### Properties of point defects in crystals that contain tellurium: substitution energy and maximum gap near the Fermi level

Listed here are substitution energy and maximum gap near the Fermi level for 9 point defects in crystals that contain tellurium. The values were obtained from calculations with PBEsol in Quantum ESPRESSO.

```
crystal     crystal structure                             defect  substitution energy (eV)  max. gap near the Fermi level (eV)
BeTeO4                    I-4         Au-doped, cell of 30 atoms                       6.9                               1.666
MgZnTe2                  P3m1          N-doped, cell of 36 atoms                       1.3                               1.392
KInTe2                 I4/mcm         Pb-doped, cell of 32 atoms                       0.8                               0.552
ZnCd2Te3                 P3m1         In-doped, cell of 24 atoms                       0.8                               0.347
Zn5Te4Se                  R3m         Hg-doped, cell of 40 atoms                       0.7                               0.532
Ge6Te5S                    P1         Cu-doped, cell of 24 atoms                       0.5                               0.248
PbSb2Te4                    –  In-doped, sheet, cell of 28 atoms                       0.4                               0.299
CdCu2SnTe4              I-42m         Zn-doped, cell of 32 atoms                      -0.4                               0.358
Sb4Te3S3                   P1         Hf-doped, cell of 30 atoms                      -2.6                               0.351
```

In general, the substitution energy is higher where the maximum gap near the Fermi level is larger. An exception is seen for Hf-doped Sb4Te3S3 and Cu-doped Ge6Te5S: Hf-doped Sb4Te3S3 has the larger maximum gap near the Fermi level of the two (0.351 eV against 0.248 eV), yet its substitution energy is lower (-2.6 eV against 0.5 eV). At the top of the range in substitution energy stands Au-doped BeTeO4 with 6.9 eV. At the bottom stands Hf-doped Sb4Te3S3 with -2.6 eV. Neutral defects are assumed throughout, with energies for atoms exchanged with the pure elements.